## A survey of minimum direct gap and ionisation energy in films that contain zinc

What follows is a table of 13 films that contain zinc, each given with its minimum direct gap and ionisation energy. None of these figures was measured: they come from calculations with PBE0@PBE, carried out in GPAW 26.7.0. Before these calculations, the structures were relaxed with a different method, PBEsol.

<table>
<tr><th>crystal</th><th>crystal structure</th><th>film</th><th>minimum direct gap (eV)</th><th>ionisation energy (eV)</th></tr>
<tr><td>ZnSb(010)</td><td>Pbca</td><td>3.8 Å</td><td>2.5</td><td>5.3</td></tr>
<tr><td>ZnTe(10-10)</td><td>wurtzite</td><td>11.1 Å</td><td>3.3</td><td>6.0</td></tr>
<tr><td>MgZnO2(11-20)</td><td>R-3m</td><td>4.5 Å</td><td>2.7</td><td>6.1</td></tr>
<tr><td>ZnCdTe2(110)</td><td>I-42d</td><td>4.5 Å</td><td>3.6</td><td>6.2</td></tr>
<tr><td>MgZn2Te2Se(100)</td><td>Imm2</td><td>8.5 Å</td><td>3.6</td><td>6.4</td></tr>
<tr><td>Zn2TeS(11-20)</td><td>R3m</td><td>6.1 Å</td><td>3.5</td><td>6.5</td></tr>
<tr><td>ZnSe(110)</td><td>zinc blende</td><td>8.0 Å</td><td>3.6</td><td>6.8</td></tr>
<tr><td>MgZnSe2(11-20)</td><td>R3m</td><td>4.1 Å</td><td>4.4</td><td>7.2</td></tr>
<tr><td>MgZn2SeS2(11-20)</td><td>P3m1</td><td>3.9 Å</td><td>4.6</td><td>7.3</td></tr>
<tr><td>Zn4SeS3(010)</td><td>Cm</td><td>5.8 Å</td><td>4.5</td><td>7.3</td></tr>
<tr><td>Mg2Zn2SeS3(11-20)</td><td>P3m1</td><td>3.9 Å</td><td>4.8</td><td>7.4</td></tr>
<tr><td>BaZnF4(110)</td><td>Cmc2_1</td><td>8.0 Å</td><td>7.7</td><td>8.6</td></tr>
<tr><td>ZnCl2(100)</td><td>Pna2_1</td><td>12.8 Å</td><td>5.5</td><td>8.6</td></tr>
</table>

For the 4 members of the table that contain tellurium, the mean ionisation energy comes to 6.3 eV. The other crystals reach a mean of 7.2 eV. Read row by row, the table suggests that the minimum direct gap mostly follows the ionisation energy upward. One departure from the rule concerns Zn2TeS(11-20) and ZnCdTe2(110). Although Zn2TeS(11-20) has the higher ionisation energy (6.5 eV, compared with 6.2 eV), its minimum direct gap of 3.5 eV is smaller than the 3.6 eV of ZnCdTe2(110).